**Maximum gap near the Fermi level and maximum atomic spin moment of point defects in crystals that contain lithium**

I calculated the maximum gap near the Fermi level and maximum atomic spin moment of 12 point defects in crystals that contain lithium with HSE06. The program used was VASP. The results are collected in the table. The structures used here come from an earlier relaxation with r2SCAN.

```
crystal,crystal structure,defect,max. gap near the Fermi level (eV),max. spin moment of an atom (μB)
Li3AlGa2O6,C2/m,"Li vacancy (site 2 of 2), cell of 35 atoms",5.7,0.164
Li2SiO3,Cmc2_1,"Al-doped, cell of 36 atoms",5.5,0.402
Li6PBrO5,F-43m,"O interstitial, cell of 53 atoms",5.1,1.371
LiNbO3,R-3,"Ni-doped, cell of 40 atoms",4.2,1.576
LiZnPS4,I-4,"Sn-doped, cell of 35 atoms",3.8,0.091
Li2Se,antifluorite,"As-doped, cell of 48 atoms",3.0,0.301
Li6VCl8,Fm-3m,"Cl vacancy (6-fold site), cell of 29 atoms",2.3,2.656
LiInTe2,I-42d,"Li vacancy, cell of 31 atoms",2.0,0.119
Li3SbS3,R-3,"Si-doped, cell of 28 atoms",1.8,0.263
Li3BiO4,P2/c,6.25% F,1.7,0.254
LiTaO3,R3c,"Rh-doped, cell of 40 atoms",1.6,1.122
LiRuBi2O6,P2_1/c,"Li vacancy, cell of 39 atoms",0.6,2.037
```

Among these crystals, the maximum gap near the Fermi level is largest for the Li vacancy in Li3AlGa2O6, with 5.7 eV. It is smallest for the Li vacancy in LiRuBi2O6, with 0.6 eV. In this table, the maximum atomic spin moment and the maximum gap near the Fermi level are not clearly related.